# Poisson's ratio, maximum zone-centre phonon frequency without LO shift and band gap of crystals that contain arsenic

For 9 crystals that contain arsenic we calculated the Poisson's ratio, maximum zone-centre phonon frequency without LO shift and band gap with HSE06, using the unnamed code, and the results are collected in the following table.

```
crystal	structure	Poisson's ratio	max. phonon at Γ, no LO shift (cm⁻¹)	band gap (eV)
Sr2NiCuAs2	P-6m2	0.2644	223.4	0.0
SrIrAs	P6_3/mmc	0.3167	244.4	0.0
BaAsF	Cmcm	0.2688	248.5	0.0
Ta6As5P	P-62m	0.2405	361.7	0.0
Al2GaSbAs2	P3m1	0.2476	374.2	0.7
Al5InAs6	C222	0.2601	387.1	2.1
Y2TaAs3O	Immm	0.3042	466.9	0.0
GaB2SbAs2	P3m1	0.1926	673.9	1.0
MgAs2O6	C2/m	0.2101	991.3	4.6
```

The Poisson's ratio spans from 0.1926 for GaB2SbAs2 to 0.3167 for SrIrAs. The band gap and the Poisson's ratio mostly move in opposite directions here. The tendency does not hold everywhere. Compare Al5InAs6 and Ta6As5P: the band gap is 2.1 eV for Al5InAs6 and 0.0 eV for Ta6As5P, while the Poisson's ratio is 0.2601 for Al5InAs6 and 0.2405 for Ta6As5P, so the Poisson's ratio of Al5InAs6 is higher.